**Maximum atomic spin moment and maximum gap near the Fermi level of point defects in crystals that contain nitrogen**

We calculated the maximum atomic spin moment and maximum gap near the Fermi level of 6 point defects in crystals that contain nitrogen with PBE, using CP2K, and collect the values below. Before these calculations, all structures were relaxed with a different method, PBEsol.

```
crystal	crystal structure	defect	max. spin moment of an atom (μB)	max. gap near the Fermi level (eV)
BN	Cmc2_1	N vacancy, −3% biaxial strain in the (10-10) plane, cell of 31 atoms	0.484	3.4
Li2PNO2	Cmc2_1	Si-doped, cell of 36 atoms	0.388	5.6
Sr2CN2Cl2	C2/m	12.5% S	0.383	2.1
Si3N4	P6_3/m	N vacancy (site 2 of 2), cell of 27 atoms	0.268	2.3
Si2GeN4	Cc	Al-doped, cell of 28 atoms	0.137	3.1
Ge3N4	I-43d	Al-doped, cell of 28 atoms	0.094	1.9
```

Of all entries, Si-doped Li2PNO2 has the largest maximum gap near the Fermi level, 5.6 eV, and Al-doped Ge3N4 the smallest, 1.9 eV. The maximum gap near the Fermi level and the maximum atomic spin moment tend to move together. Where the maximum gap near the Fermi level is larger, the maximum atomic spin moment is mostly larger too. An exception appears between Al-doped Si2GeN4 (maximum gap near the Fermi level 3.1 eV, maximum atomic spin moment 0.137 μB) and Sr2CN2Cl2 with 12.5% S (maximum gap near the Fermi level 2.1 eV, maximum atomic spin moment 0.383 μB). The maximum gap near the Fermi level is larger for Al-doped Si2GeN4, but its maximum atomic spin moment is smaller.